## Computed mean nearest-neighbour distance and minimum direct gap of films with (110) faces that contain oxygen

The table lists 17 films with (110) faces that contain oxygen. For each, it gives the mean nearest-neighbour distance and minimum direct gap. The values were calculated with PBE in GPAW.

<table>
<tr><th>crystal</th><th>crystal structure</th><th>film</th><th>mean nearest-neighbour distance (Å)</th><th>minimum direct gap (eV)</th></tr>
<tr><td>NbBO4(110)</td><td>I4_1/amd</td><td>8.9 Å</td><td>1.5772</td><td>2.659</td></tr>
<tr><td>SiO2(110)</td><td>C222_1</td><td>13.2 Å</td><td>1.6027</td><td>1.597</td></tr>
<tr><td>SnSiO4(110)</td><td>C222_1</td><td>5.3 Å</td><td>1.7187</td><td>2.771</td></tr>
<tr><td>HfSiO4(110)</td><td>I4_1/amd</td><td>4.7 Å</td><td>1.7453</td><td>3.940</td></tr>
<tr><td>Al2O3(110)</td><td>C2/m</td><td>11.4 Å</td><td>1.7806</td><td>3.320</td></tr>
<tr><td>BiVO4(110)</td><td>I4_1/amd</td><td>7.8 Å</td><td>1.8311</td><td>2.158</td></tr>
<tr><td>In2Ge2O7(110)</td><td>C2/m</td><td>16.0 Å</td><td>1.8517</td><td>1.669</td></tr>
<tr><td>Ge6P2N4O3(110)</td><td>–</td><td>9 Å, P at the surface</td><td>1.8606</td><td>0.558</td></tr>
<tr><td>NbNO(110)</td><td>I4_1md</td><td>5.6 Å</td><td>1.8781</td><td>1.885</td></tr>
<tr><td>Ge6Sb2N4O3(110)</td><td>–</td><td>9 Å, Sb at the surface</td><td>1.9308</td><td>0.983</td></tr>
<tr><td>HfO2(110)</td><td>I4_1/amd</td><td>4.2 Å</td><td>1.9753</td><td>2.763</td></tr>
<tr><td>HfSnO4(110)</td><td>I4_1md</td><td>9.7 Å</td><td>2.0313</td><td>2.344</td></tr>
<tr><td>Ba2YTaO6(110)</td><td>Fm-3m</td><td>6.0 Å</td><td>2.1223</td><td>2.170</td></tr>
<tr><td>CdO(110)</td><td>zinc blende</td><td>5.5 Å</td><td>2.1256</td><td>0.823</td></tr>
<tr><td>MgZnO2(110)</td><td>P4/mmm</td><td>4.3 Å</td><td>2.1274</td><td>2.478</td></tr>
<tr><td>MgCdO2(110)</td><td>P4/mmm</td><td>11.5 Å</td><td>2.2077</td><td>1.907</td></tr>
<tr><td>Pb2ClOF(110)</td><td>Cmme</td><td>5.3 Å</td><td>2.3240</td><td>3.033</td></tr>
</table>

The minimum direct gap was largest for HfSiO4(110) (3.940 eV) and smallest for Ge6P2N4O3(110) (0.558 eV). Mean nearest-neighbour distance and minimum direct gap showed no clear relation in this table. The mean minimum direct gap was 1.070 eV for the 3 crystals that contain germanium. It was 2.418 eV for all other crystals. The mean nearest-neighbour distance was almost equal for CdO(110) (2.1256 Å) and MgZnO2(110) (2.1274 Å). The minimum direct gap was not: 0.823 eV and 2.478 eV.